### Computed volume per atom and Debye temperature for crystals that contain indium

We calculated the volume per atom and Debye temperature of 19 crystals that contain indium with PET-OMat-S, using UPET 0.3.1, and list them in the following table.

```
crystal	structure	volume per atom (Å³)	elastic Debye temperature (K)
ScAl2InN4	P-42m	12.838	585
Al2GaIn3N6	P31m	13.465	517
YInN2	C2/m	13.968	494
Sc2AlIn3N6	P31m	14.544	453
Al7InP8	P-3m1	16.907	388
AlGa2In2P5	R3m	23.036	362
In6PN5	P3m1	17.550	334
InBSbN	P3m1	17.807	327
ScInS2	P6_3/mmc	22.799	295
AlGa2In2As5	Cm	25.943	284
AlIn3Co2Ni2	I4mm	14.601	279
Al5Ga3In2Sb10	Pm	31.388	240
InCoAgPd	P3m1	16.711	226
ZrInFeAu	P4mm	18.653	226
ZnInAsTe	R3m	29.685	223
In2CoAu	Cmmm	20.436	216
In3SbAs2	Imm2	31.838	213
Li2In5Ag	I4/mmm	22.065	177
InTlTe2	I4/mcm	34.901	108
```

- Of all entries, InTlTe2 has the largest volume per atom, at 34.901 Å³, and ScAl2InN4 the smallest volume per atom, at 12.838 Å³.
- The Debye temperature is usually lower where the volume per atom is larger.
- The trend does not hold for AlGa2In2P5 and InCoAgPd, among others: AlGa2In2P5 has the larger volume per atom of the two (23.036 Å³ against 16.711 Å³) but a higher Debye temperature (362 K against 226 K).
- For the 3 crystals that contain arsenic, the mean volume per atom comes to 29.155 Å³. The other crystals average 19.479 Å³.